## Crystals that contain lanthanum and their calculated mean nearest-neighbour distance and density

Listed below are the mean nearest-neighbour distance and density of 10 crystals that contain lanthanum. The numbers come from calculations with SevenNet-l3i5 as the method and SevenNet as the code. No calculation enters the mean atomic mass, which follows from the composition given by each formula.

```
crystal	structure	mean nearest-neighbour distance (Å)	mean atomic mass (u)	density (g/cm³)
LaZnPt4	Cmmm	2.732	164	14.5
LaIn3	Cu3Au type	3.391	121	7.3
La2NiO4	Cmce	2.165	57	6.8
La2AlGaO6	I4/m	2.043	47	6.7
La3YO6	Pm	2.355	60	6.2
KLaSn2O6	I-42m	2.192	51	6.2
KLaHf2Se6	P4/mmm	2.801	101	5.9
La2Ti2O7	Cmc2_1	1.982	44	5.6
La3Si2	P4/mbm	2.912	95	5.6
LaSc2BO6	R32	1.800	34	4.6
```

In most pairs of crystals, the one with the higher mean atomic mass also has the larger mean nearest-neighbour distance. Compare LaZnPt4 with La3Si2: although LaZnPt4 has the higher mean atomic mass, 164 u as opposed to 95 u, its mean nearest-neighbour distance (2.732 Å) is smaller than that of La3Si2 (2.912 Å). The largest mean nearest-neighbour distance in this set belongs to LaIn3 (3.391 Å) and the smallest to LaSc2BO6 (1.800 Å).

Calculations of this kind do not show whether all of these crystals can be made, and some of them exist only on paper.